# Effective electron mass and lattice parameter c of crystals of space group Cmc2_1 that contain sulfur

Here are 9 crystals of space group Cmc2_1 that contain sulfur with their effective electron mass and lattice parameter c. The values come from PBE calculations run in VASP 6.6.1.

```json
[
  {"crystal": "Cs2S3", "electron mass (mₑ)": 0.7, "c (Å)": 8.411},
  {"crystal": "K3BiS4", "electron mass (mₑ)": 1.0, "c (Å)": 7.889},
  {"crystal": "K3SbS4", "electron mass (mₑ)": 0.6, "c (Å)": 7.825},
  {"crystal": "Li4TiS3O", "electron mass (mₑ)": 3.0, "c (Å)": 7.095},
  {"crystal": "Cd3Se2S", "electron mass (mₑ)": 0.1, "c (Å)": 7.046},
  {"crystal": "MgZnCdS3", "electron mass (mₑ)": 0.2, "c (Å)": 6.532},
  {"crystal": "Zn2CdS3", "electron mass (mₑ)": 0.2, "c (Å)": 6.464},
  {"crystal": "MgZnCdS2O", "electron mass (mₑ)": 0.2, "c (Å)": 5.917},
  {"crystal": "Zn3SO2", "electron mass (mₑ)": 0.2, "c (Å)": 5.619}
]
```

Li4TiS3O has the largest effective electron mass in the table at 3.0 mₑ, and Cd3Se2S the smallest at 0.1 mₑ. Lattice parameter c and effective electron mass tend to move together here. The crystals with a larger lattice parameter c mostly show a larger effective electron mass. This does not hold for Cd3Se2S and MgZnCdS2O, though: the lattice parameter c of Cd3Se2S is larger (7.046 Å compared with 5.917 Å), yet its effective electron mass is smaller than that of MgZnCdS2O (0.1 mₑ compared with 0.2 mₑ). Mean effective electron mass: 0.2 mₑ for the 4 crystals that contain cadmium, 1.1 mₑ for all others.